**Maximum gap near the Fermi level and distance to the site's neighbours in a set of point defects in crystals that contain tellurium**

Using VASP with rev-vdW-DF2, we calculated the maximum gap near the Fermi level and distance to the site's neighbours for 6 point defects in crystals that contain tellurium. The table shows what came out.

| crystal | crystal structure | defect | max. gap near the Fermi level (eV) | mean distance to neighbours (Å) |
|---|---|---|---|---|
| WMoTe4 | P-6m2 | Se-doped, cell of 24 atoms | 0.735 | 2.56 |
| WTe2 | P6_3/mmc | Sb-doped, cell of 24 atoms | 0.532 | 2.75 |
| Ge2Sb2Te5 | P-3m1 | 5% Cl | 0.301 | 2.98 |
| WMoTe2Se2 | P3m1 | 8.33% Sb | 0.293 | 2.79 |
| GeBi2Sb2Te7 | P3m1 | Sn-doped, cell of 36 atoms | 0.262 | 3.14 |
| Bi2Sb2Te5Se | Cm | Br-doped, cell of 30 atoms | 0.203 | 3.13 |

As a rule of thumb for this table, the distance to the site's neighbours is smaller in crystals whose maximum gap near the Fermi level is larger. Not every pair fits. Ge2Sb2Te5 with 5% Cl has a maximum gap near the Fermi level of 0.301 eV and WMoTe2Se2 with 8.33% Sb one of 0.293 eV, so the maximum gap near the Fermi level of Ge2Sb2Te5 with 5% Cl is larger, but the distance to the site's neighbours of Ge2Sb2Te5 with 5% Cl is larger: 2.98 Å, compared with 2.79 Å for WMoTe2Se2 with 8.33% Sb. The 3 crystals that contain tungsten have a mean distance to the site's neighbours of 2.70 Å, the others one of 3.08 Å. The distance to the site's neighbours spans from 2.56 Å for Se-doped WMoTe4 to 3.14 Å for Sn-doped GeBi2Sb2Te7.